## Band gap and electronic permittivity of crystals of four elements

The table lists the band gap and electronic permittivity of 10 crystals of four elements, calculated with EV93 in VASP 6.6.1. The structures were relaxed beforehand with r2SCAN.

| crystal | structure | band gap (eV) | electronic relative permittivity |
|---|---|---|---|
| Mg2CdSeS2 | Cmc2_1 | 3.130 | 4.357 |
| SrCa3Nb2O9 | P-3m1 | 3.329 | 3.836 |
| AlGaCu2S4 | I-4 | 1.698 | 6.672 |
| Mg2AlCuTe4 | I-42m | 1.871 | 6.675 |
| Al2CuAgO4 | P-6m2 | 1.133 | 5.475 |
| CaLa2SiO6 | R-3 | 4.083 | 4.585 |
| CuAgBi2O4 | P-6m2 | 0.799 | 6.099 |
| Sc2CuAgO4 | P-6m2 | 1.936 | 5.639 |
| CuBC4N4 | P-43m | 3.240 | 3.174 |
| MgCdSnS3 | P3m1 | 0.915 | 9.247 |

Electronic permittivity and band gap mostly move in opposite directions here. Compare Mg2AlCuTe4 and Al2CuAgO4: the electronic permittivity is 6.675 against 5.475, the band gap 1.871 eV against 1.133 eV, so Mg2AlCuTe4 combines a higher electronic permittivity with a band gap that is larger.

Likewise, CaLa2SiO6 has a higher electronic permittivity than CuBC4N4 (4.585 against 3.174), while its band gap is larger: 4.083 eV against 3.240 eV. The 3 crystals that contain magnesium have a mean electronic permittivity of 6.760, the others one of 5.069. The electronic permittivity ranges from 3.174 for CuBC4N4 to 9.247 for MgCdSnS3.

Calculations of this kind do not show whether all of these crystals can be made, and some exist only on paper.